For 10 crystals that contain oxygen, the density and electronic permittivity were calculated with LDA. The program used was VASP 6.6.1. The table below shows the results.

| crystal | structure | density (g/cm³) | electronic relative permittivity |
|---|---|---|---|
| HfTiPb2O6 | P4mm | 9.466 | 6.8 |
| Ba2ZrPbO6 | P4/mmm | 7.499 | 5.2 |
| YTaO4 | I-4m2 | 6.457 | 4.5 |
| SrCaSn2O6 | Imm2 | 6.085 | 4.3 |
| Zr2GeSnO8 | Immm | 6.006 | 4.8 |
| Ca2CdO3 | P-3m1 | 5.186 | 4.4 |
| ZrO2 | I4_1/amd | 4.883 | 4.5 |
| MgZnO2 | P3m1 | 4.405 | 3.7 |
| K2O | antifluorite | 2.626 | 3.2 |
| NaLi3O2 | Pn-3m | 2.220 | 2.9 |

The highest density in the table belongs to HfTiPb2O6 (9.466 g/cm³), and the lowest to NaLi3O2 (2.220 g/cm³). As a rule of thumb for this table, the higher the electronic permittivity, the higher the density. Not every pair of crystals follows it. The tendency does not hold for ZrO2 and SrCaSn2O6. For ZrO2, the electronic permittivity is 4.5 and the density is 4.883 g/cm³. For SrCaSn2O6, they are 4.3 and 6.085 g/cm³. So ZrO2 has the higher electronic permittivity but the lower density.

Compared with measurements, LDA usually underestimates volumes slightly and so overestimates densities slightly.